## Results for sheets that contain tellurium: ionisation energy and energy above the bulk

This entry gives the calculated ionisation energy and energy above the bulk for 13 sheets that contain tellurium, obtained with PBE+D3(BJ) in the unnamed plane-wave code.

```
crystal              form  ionisation energy (eV)  energy above the bulk (J/m²)
CaAsTe3          3 layers                    5.42                         0.285
InTe         single layer                    5.46                         0.298
AlGaTe2          2 layers                    5.17                         0.310
Sb2TeSeS     single layer                    5.63                         0.387
ScSbTe3          3 layers                    5.14                         0.422
BiSb3Te4Se2  single layer                    4.99                         0.429
MnBi2Te4         2 layers                    4.54                         0.444
Bi2Sb4Te9    single layer                    5.02                         0.449
Cr2SiGeTe6       3 layers                    4.89                         0.449
Bi2Te3           2 layers                    4.98                         0.453
Sb2Te3           2 layers                    4.66                         0.472
WMoTe4       single layer                    4.74                         0.571
As2Te3           2 layers                    4.73                         0.609
```

Crystals with a higher ionisation energy tend to have a lower energy above the bulk, though not in every case. One exception involves Bi2Te3 and MnBi2Te4. The ionisation energy of Bi2Te3 (4.98 eV) exceeds that of MnBi2Te4 (4.54 eV), while its energy above the bulk (0.453 J/m²) is higher than that of MnBi2Te4 (0.444 J/m²). Sb2TeSeS and CaAsTe3 also break the tendency. The ionisation energy of Sb2TeSeS is higher (5.63 eV against 5.42 eV), but its energy above the bulk is higher, at 0.387 J/m² against 0.285 J/m². At 0.609 J/m², the energy above the bulk of As2Te3 is the highest in the table. The lowest energy above the bulk belongs to CaAsTe3, with 0.285 J/m².